## Computed band gaps of crystals that contain sulfur

The table lists the band gaps of 7 crystals that contain sulfur, calculated with r2SCAN in GPAW. We take the crystal structures from an earlier relaxation with PBEsol. The mean atomic mass does not come from the calculations. It follows from the formula.

```
crystal              mean atomic mass (u)  band gap (eV)
Al4TeSeS2 (Pm)                       47.3          1.929
KNbS2 (P6_3/mmc)                     49.0          1.031
Zn5HgS6 (P3m1)                       60.0          1.472
GeSb2S4 (I-4m2)                      63.5          0.000
ZnHgS2 (P3m1)                        82.5          0.932
ZnPbS2 (R-3m)                        84.2          0.276
Ga2Tl2TeSe2S (Fmm2)                 108.2          0.562
```

- Of all entries, Al4TeSeS2 reaches the largest band gap (1.929 eV), while GeSb2S4 stays at the smallest (0.000 eV).
- The mean atomic mass and the band gap largely move in opposite directions.
- Ga2Tl2TeSe2S and GeSb2S4 go against this tendency: Ga2Tl2TeSe2S has the higher mean atomic mass (108.2 u against 63.5 u), yet its band gap is larger (0.562 eV against 0.000 eV).